A table of shear modulus and volume per atom for crystals of space group I-4m2

The table gives calculated shear modulus and volume per atom for 13 crystals of space group I-4m2. The calculations were done in VASP at the PBE level. It is worth remembering that some of these crystals exist only on paper, and calculations of this kind do not show which ones can be made.

| crystal | shear modulus (GPa) | volume per atom (Å³) |
|---|---|---|
| ScSnSe2I | 11.5 | 34.180 |
| Cd2HgSe2S | 14.9 | 28.851 |
| Cd3Se2S | 15.5 | 28.529 |
| Al2GaSbAs2 | 35.1 | 25.771 |
| Mg3Se2S | 17.3 | 25.548 |
| Al2TlP3 | 38.1 | 23.049 |
| Al2GaAs2P | 42.6 | 22.658 |
| Ga3AsP2 | 47.5 | 21.765 |
| ZrNiRuSi2 | 92.1 | 14.698 |
| LuYV2O8 | 51.4 | 13.258 |
| TiSnO4 | 45.8 | 13.075 |
| TiSi4C5 | 108.7 | 11.036 |
| AlB2N3 | 221.4 | 7.391 |

The volume per atom ranges from 7.391 Å³ for AlB2N3 up to 34.180 Å³ for ScSnSe2I. When we compare the shear modulus with the volume per atom, we see that a higher shear modulus usually comes with a smaller volume per atom. This does not hold for ZrNiRuSi2 and TiSnO4, though: the shear modulus of ZrNiRuSi2 is higher (92.1 GPa compared with 45.8 GPa), yet its volume per atom is larger than that of TiSnO4 (14.698 Å³ compared with 13.075 Å³).